The table below lists the transverse speed of sound and volume per atom of 17 crystals of space group P1. All values were calculated with PET-MAD-S 1.6 in UPET.

| crystal | transverse speed of sound (km/s) | volume per atom (Å³) |
|---|---|---|
| ZnBePb2As4 | 2.2 | 25.080 |
| Be2SiSnSbAs3 | 3.0 | 21.894 |
| K4Se3S3 | 1.8 | 29.673 |
| Zn2Si2SbAsP2 | 3.2 | 21.477 |
| Zn2CdHg3Te6 | 1.6 | 32.892 |
| Al4B2P5N | 5.3 | 15.459 |
| SiSn3Se7S | 1.5 | 29.936 |
| Be2SiSnSb3As | 2.7 | 24.714 |
| Li2AsPSe4 | 1.9 | 22.348 |
| Si3Ge5SnPb | 2.7 | 24.484 |
| CdAg2SnSe2S2 | 1.3 | 26.523 |
| Hg2GeSnSb3P | 1.7 | 30.680 |
| In2Se2S | 1.7 | 28.323 |
| Hf2NbWO8 | 3.0 | 11.044 |
| ZnAl2P2I2 | 2.1 | 27.545 |
| ZnCu2GeTeSe3 | 2.1 | 23.126 |
| Ga4B2Sb5P | 2.9 | 23.152 |

In most cases, a larger volume per atom goes together with a lower transverse speed of sound. The trend does not hold for Be2SiSnSb3As and Li2AsPSe4. Although Be2SiSnSb3As has the larger volume per atom of the two (24.714 Å³ against 22.348 Å³), its transverse speed of sound is higher than that of Li2AsPSe4 (2.7 km/s against 1.9 km/s).

Among the crystals in the table, Zn2CdHg3Te6 has the largest volume per atom (32.892 Å³) and Hf2NbWO8 has the smallest volume per atom (11.044 Å³). The 4 crystals that contain sulfur have a mean volume per atom of 28.614 Å³, compared with 23.377 Å³ for the remaining crystals.